# Surface energy, mean nearest-neighbour distance and density of states near the Fermi level in a set of films that contain lutetium

The following table gives the surface energy, mean nearest-neighbour distance and density of states near the Fermi level for 8 films that contain lutetium. The values are results of PBEsol calculations run in GPAW 26.7.0.

| crystal | crystal structure | film | surface energy (J/m²) | mean nearest-neighbour distance (Å) | DOS within 0.2 eV of the Fermi level (states/eV per atom) |
|---|---|---|---|---|---|
| LuBi(001) | rock salt | 15.3 Å | 0.59 | 3.0246 | 0.15 |
| LuAuSn(110) | half-Heusler | 11.6 Å | 1.42 | 2.8146 | 0.45 |
| LuInCu2(110) | Heusler | 4.6 Å | 1.39 | 2.7109 | 0.50 |
| LuNi2B2C(100) | I4/mmm | 6.9 Å | 2.57 | 1.8143 | 0.50 |
| Lu2Pd2Pb(100) | P4/mbm | 11.5 Å | 1.32 | 2.8087 | 0.51 |
| LuCoCuP2(100) | I-4m2 | 7.5 Å | 1.68 | 2.3220 | 0.53 |
| Lu2InPd2(100) | P4/mbm | 11.4 Å | 1.47 | 2.7954 | 0.55 |
| LuAlNiRe(110) | F-43m | 6.7 Å | 1.69 | 2.6053 | 1.01 |

Among the entries, LuBi(001) has the largest mean nearest-neighbour distance, at 3.0246 Å, and LuNi2B2C(100) has the smallest mean nearest-neighbour distance, at 1.8143 Å. As a rule, though not without exceptions, a larger mean nearest-neighbour distance is accompanied by a lower surface energy. A counterexample is provided by LuAuSn(110) and LuInCu2(110). The former has the larger mean nearest-neighbour distance, 2.8146 Å as opposed to 2.7109 Å, but the higher surface energy, 1.42 J/m² as opposed to 1.39 J/m².